## The elastic constant C33 and longitudinal speed of sound of crystals that contain barium

In this example, VASP 6.6.1 and PBEsol were used to calculate the elastic constant C33 and longitudinal speed of sound for 19 crystals that contain barium, and the results are collected in the table below.

```
crystal,structure,C33 (GPa),longitudinal speed of sound (km/s)
Ba2AsCl,R-3m,32.8,3.312
BaGaSnH,P3m1,49.2,3.819
BaS3,P-42_1m,66.1,4.297
BaLi2Se2,I4/mmm,71.7,4.013
BaZnAsF,P4/nmm,74.1,3.808
BaMgC2O6,R-3m,87.7,5.703
BaSrAsCl,P4/mmm,101.4,3.878
BaAg2S2,P-3m1,104.5,3.828
Ba2HfSe2S2,I4/mmm,106.5,4.165
BaSrF4,R-3m,107.8,4.729
BaSrF4,P4/mmm,113.0,4.752
BaGeF6,R-3m,125.5,4.354
BaSiF6,R-3m,133.4,4.670
BaSbPO2,P4/mmm,185.7,5.281
Ba2HfPbO6,I4/m,266.8,4.930
Ba2ScTaO6,P4/mmm,272.8,6.397
BaNaTi2O6,P4/mmm,320.5,7.868
BaSr2Ti3O9,P-3m1,338.8,7.835
BaNaNb2O6,P4/mmm,388.2,7.627
```

As a general pattern, the elastic constant C33 tends to be higher where the longitudinal speed of sound is higher. Some crystals may not follow it. Looking closely, BaMgC2O6 and BaGeF6 do not fit the pattern. The longitudinal speed of sound is 5.703 km/s for BaMgC2O6 and 4.354 km/s for BaGeF6, while the elastic constant C33 is 87.7 GPa for BaMgC2O6 and 125.5 GPa for BaGeF6, so the elastic constant C33 of BaMgC2O6 is lower. Another counterexample comes from BaS3 and BaAg2S2. If you look at the longitudinal speed of sound, BaS3 has the higher value (4.297 km/s against 3.828 km/s). Now look at the elastic constant C33. Here BaS3 has 66.1 GPa and BaAg2S2 has 104.5 GPa, so the elastic constant C33 of BaS3 is lower than that of BaAg2S2.